Consider the following 8 crystals of space group R-3c that contain oxygen. Their net spin moment per atom and band gap were calculated using VASP 6.6.1 at the HSE06 level, and the results are given in the table. Before these calculations were made, each structure was relaxed using r2SCAN. The mean atomic mass column is obtained from the formula alone, not from the computed results.

\begin{tabular}{lrrr}
\hline
crystal & net moment per atom (μB) & band gap (eV) & mean atomic mass (u) \\
\hline
LaMnO3 & 0.80 & 0.0 & 48.37 \\
LaCrO3 & 0.00 & 4.5 & 47.78 \\
Fe2O3 & 2.00 & 2.2 & 31.94 \\
Cr2O3 & 0.00 & 4.5 & 30.40 \\
ScNiO3 & 0.20 & 0.0 & 30.33 \\
MnCO3 & 0.00 & 5.3 & 22.99 \\
FeBO3 & 0.00 & 3.5 & 22.93 \\
CrBO3 & 0.60 & 4.1 & 22.16 \\
\hline
\end{tabular}

Crystals with a larger band gap tend, on the whole, to have a smaller net spin moment per atom. Compare Fe2O3 with ScNiO3: Fe2O3 has the larger band gap, 2.2 eV as against 0.0 eV, and yet its net spin moment per atom (2.00 μB) is larger than that of ScNiO3 (0.20 μB).